### Outward shift of the neighbours and maximum shift of a host atom of point defects in crystals that contain phosphorus

This table lists outward shift of the neighbours and maximum shift of a host atom for 8 point defects in crystals that contain phosphorus, all calculated with PBEsol in VASP.

```
crystal     crystal structure                                            defect  mean outward shift of neighbours (Å)  max. shift of a host atom (Å)
In5BP2N4                 P3m1  In-on-P antisite (3-fold site), cell of 36 atoms                                  0.22                           0.23
Na2PS3                   C2/m        Na vacancy (site 2 of 2), cell of 35 atoms                                  0.01                           0.25
LuPO4                I4_1/amd                P-on-Lu antisite, cell of 36 atoms                                  0.01                           0.28
GaBP2                     R3m                Ga-on-B antisite, cell of 28 atoms                                  0.26                           0.28
ZnSnAsP                  P3m1                      Sn vacancy, cell of 35 atoms                                 -0.29                           0.40
Ga3InP4                   R3m                      In vacancy, cell of 31 atoms                                 -0.32                           0.41
AlGa5As4P2                 R3        P vacancy (next to 4 Ga), cell of 23 atoms                                 -0.24                           0.47
AlInSbP                 P-4m2        P vacancy (next to 4 Al), cell of 31 atoms                                 -0.27                           0.53
```

The largest maximum shift of a host atom in the table belongs to the P vacancy in AlInSbP, at 0.53 Å, and the smallest to the In-on-P antisite in In5BP2N4, at 0.23 Å. Maximum shift of a host atom and outward shift of the neighbours mostly pull in opposite directions in this table. The P vacancy in AlGa5As4P2 and the Sn vacancy in ZnSnAsP don't follow the trend. The maximum shift of a host atom of the P vacancy in AlGa5As4P2 is 0.47 Å, that of the Sn vacancy in ZnSnAsP 0.40 Å, yet the P vacancy in AlGa5As4P2 has the larger outward shift of the neighbours: -0.24 Å against -0.29 Å. There's a further exception with the In vacancy in Ga3InP4 and the P vacancy in AlInSbP. The maximum shift of a host atom of the P vacancy in AlInSbP (0.53 Å) is larger than that of the In vacancy in Ga3InP4 (0.41 Å), and yet the outward shift of the neighbours of the P vacancy in AlInSbP, -0.27 Å, is larger than that of the In vacancy in Ga3InP4, -0.32 Å.